# Crystals that contain phosphorus: effective hole mass and effective electron mass

This table collects calculated effective hole mass and effective electron mass for 10 crystals that contain phosphorus. The calculations were carried out in VASP with PBE+D3(BJ). The column for mean atomic mass follows from the formula alone and did not need any calculation.

```
crystal     structure  mean atomic mass (u)  hole mass (mₑ)  electron mass (mₑ)
Ga3P3H2           R3m                    38           0.320               0.205
P2Se3            Pnma                    60           0.283               0.212
Al4PN3          P-6m2                    23           1.494               0.203
Al6Sb3As2P         Cm                    59           0.214               0.125
AsPO4            Pnma                    28           3.277               1.224
P2S3             Pnma                    32           0.594               0.352
ZnAl2P2I2        Fmm2                    62           0.656               0.328
ScPTe2S2           C2                    66           0.818               0.569
Bi2PICl2       Pmn2_1                   108           0.934               0.514
B6PN5           P-6m2                    14           0.104               0.104
```

Looking at the effective hole mass, the two ends of the range are AsPO4 at 3.277 mₑ and B6PN5 at 0.104 mₑ. There is a general tendency for the effective electron mass to be larger where the effective hole mass is larger. One exception concerns Al4PN3 and P2S3. The effective hole mass is larger for Al4PN3 (1.494 mₑ) than for P2S3 (0.594 mₑ), while the effective electron mass of Al4PN3, at 0.203 mₑ, is smaller than that of P2S3, at 0.352 mₑ.